This table holds 9 point defects in crystals that contain nitrogen. Each row gives the change in volume per atom and density of states near the Fermi level, calculated with optB88-vdW in CP2K.

| crystal | crystal structure | defect | change in volume (%) | DOS within 0.4 eV of the Fermi level (states/eV per atom) |
|---|---|---|---|---|
| VCrWN3 | P3m1 | 8.33% C | 0.11 | 0.628 |
| Zr2HfN3 | Immm | 16.7% O | 0.28 | 0.347 |
| Ti2NbCN2 | Imm2 | 10% P | 3.91 | 0.418 |
| BSbN2 | P3m1 | C-doped, cell of 32 atoms | -0.10 | 0.129 |
| Al3Ga3PN5 | P3m1 | Zn-doped, cell of 36 atoms | 0.48 | 0.039 |
| TaVWN3 | P-6 | 16.7% Nb | 0.18 | 0.568 |
| HfTiCN | P4mm | 25% Zr | 0.74 | 0.267 |
| Zr2Hf3N5 | C2/m | 20% O | 0.22 | 0.334 |
| TiN | rock salt | Lu-doped, cell of 32 atoms | 2.33 | 0.411 |

- The density of states near the Fermi level neither rises nor falls in any clear way with the change in volume per atom here.
- Ti2NbCN2 with 10% P has the largest change in volume per atom in the table, at 3.91 %. C-doped BSbN2 has the smallest, at -0.10 %.
- The 3 crystals that contain titanium have a mean change in volume per atom of 2.33 %. The others have a mean of 0.20 %.